### Crystals that contain copper, calculated mean nearest-neighbour distance and Poisson's ratio

We ran MACE-MPA-0 calculations in MACE 0.3.16 for 16 crystals that contain copper and report their mean nearest-neighbour distance and Poisson's ratio in the following table.

```
crystal	structure	mean nearest-neighbour distance (Å)	Poisson's ratio
Ni6Cu2AuSn3	P-3m1	2.571	0.4163
CuAg2Sn	Pmn2_1	2.867	0.3897
MnCuHg2	P4/mmm	2.835	0.3860
AlNiCuRu	F-43m	2.535	0.3744
V7Cu	I4/mmm	2.547	0.3668
ScInCu2O4	P-3m1	1.933	0.3663
Cu2Ag3	P4/nmm	2.717	0.3636
CuAg7	Fm-3m	2.908	0.3546
MgCu2SiSe3S	Cm	2.305	0.3433
MgCu2GeSe2S2	C2	2.350	0.3428
Al8Cu3Rh	C2	2.521	0.3408
Cu5Pt	C2/m	2.604	0.3383
NiCu2Pt	Pmm2	2.553	0.3339
Mg2AlCuS4	I-42m	2.336	0.3333
GaCd2CuTe4	Cm	2.691	0.3292
AlCuTe2	Ama2	2.599	0.3178
```

In this table, the mean nearest-neighbour distance and the Poisson's ratio show no clear relation. Ni6Cu2AuSn3 has the highest Poisson's ratio in the table, 0.4163, and AlCuTe2 the lowest, 0.3178. The mean nearest-neighbour distance barely separates Ni6Cu2AuSn3 and AlCuTe2, at 2.571 Å and 2.599 Å. The Poisson's ratio does: 0.4163 against 0.3178. The mean Poisson's ratio is 0.3749 among the 3 crystals that contain nickel and 0.3517 among all others.